### C-axis thermal expansion coefficient at 300 K and volume per atom of crystals that contain copper

The table below contains 10 crystals that contain copper. For each of them it gives the c-axis thermal expansion coefficient at 300 K and volume per atom, which were calculated with PBEsol using Quantum ESPRESSO.

| crystal | structure | c-axis thermal expansion coefficient at 300 K (×10⁻⁶/K) | volume per atom (Å³) |
|---|---|---|---|
| CuScO2 | P6_3/mmc | -3.4 | 12.525 |
| AlCuO2 | P6_3/mmc | 1.2 | 9.919 |
| CuRu2 | CdI2 type | 8.6 | 12.955 |
| AlCu | R-3m | 9.7 | 13.236 |
| CuBr | wurtzite | 10.4 | 21.766 |
| CuIr | WC type | 12.8 | 12.999 |
| CuI | wurtzite | 13.0 | 26.057 |
| CuW | P4/nmm | 15.3 | 13.777 |
| Al3Cu | I4/mmm | 19.7 | 14.715 |
| Al2Cu | I4/mcm | 19.7 | 14.425 |

CuIr and CuI are a useful pair to compare. Their c-axis thermal expansion coefficient at 300 K is nearly equal, 12.8 ×10⁻⁶/K and 13.0 ×10⁻⁶/K, while the volume per atom differs clearly, 12.999 Å³ and 26.057 Å³. In most cases, a crystal whose c-axis thermal expansion coefficient at 300 K is larger also has a volume per atom that is larger, although there are exceptions. Not every pair follows the trend. CuW, whose c-axis thermal expansion coefficient at 300 K is larger than that of CuBr (15.3 ×10⁻⁶/K versus 10.4 ×10⁻⁶/K), has a volume per atom of 13.777 Å³, which is smaller than the 21.766 Å³ found for CuBr.